I used the unnamed code with r2SCAN+D3(BJ)-ATM to calculate the mean nearest-neighbour distance and density of 9 crystals of four elements. The table collects the results. No calculation was needed for the mean atomic mass, since the formula fixes it.

| crystal | structure | mean atomic mass (u) | mean nearest-neighbour distance (Å) | density (g/cm³) |
|---|---|---|---|---|
| Ca3Ag3AsP2 | P-62m | 64.52 | 2.7622 | 5.338 |
| TiSn2Se3S3 | P3m1 | 68.71 | 2.5724 | 4.838 |
| ScAlGa2O6 | Cm | 30.74 | 1.8649 | 4.765 |
| Sc2AlGaO6 | Cm | 28.26 | 1.9164 | 4.308 |
| MgZrTiO5 | Cmc2_1 | 30.42 | 1.9425 | 4.100 |
| KY2CuS4 | Cmcm | 51.09 | 2.5707 | 3.786 |
| Ti4BrN4Cl3 | Fmm2 | 36.15 | 2.1563 | 3.485 |
| GaB5AsN5 | P1 | 22.39 | 1.5319 | 2.999 |
| TiSiN2O | P2_1 | 23.99 | 1.7066 | 2.865 |

Where the mean atomic mass is higher, the density tends to be higher too. The tendency does not hold for Ti4BrN4Cl3 and Sc2AlGaO6. The mean atomic mass of Ti4BrN4Cl3 is higher (36.15 u against 28.26 u), but its density (3.485 g/cm³) is lower than that of Sc2AlGaO6 (4.308 g/cm³). The volume per atom explains the result. For Ti4BrN4Cl3 it is 17.2 Å³, for Sc2AlGaO6 only 10.9 Å³, and this outweighs the heavier atoms of Ti4BrN4Cl3, so Ti4BrN4Cl3 is the less dense of the two. KY2CuS4 and ScAlGa2O6 also go against the tendency: KY2CuS4 has the higher mean atomic mass (51.09 u against 30.74 u), yet its density is lower than that of ScAlGa2O6 (3.786 g/cm³ against 4.765 g/cm³). Because the atoms of KY2CuS4 occupy 22.4 Å³ each and those of ScAlGa2O6 occupy 10.7 Å³, KY2CuS4 ends up less dense, even with the larger mean atomic mass. The density ranges from 2.865 g/cm³ for TiSiN2O to 5.338 g/cm³ for Ca3Ag3AsP2. For the crystals that contain nitrogen, 3 in all, the density averages 3.116 g/cm³, while the others average 4.522 g/cm³.

I cannot tell from these calculations whether every crystal listed here can be made. Some are known only on paper.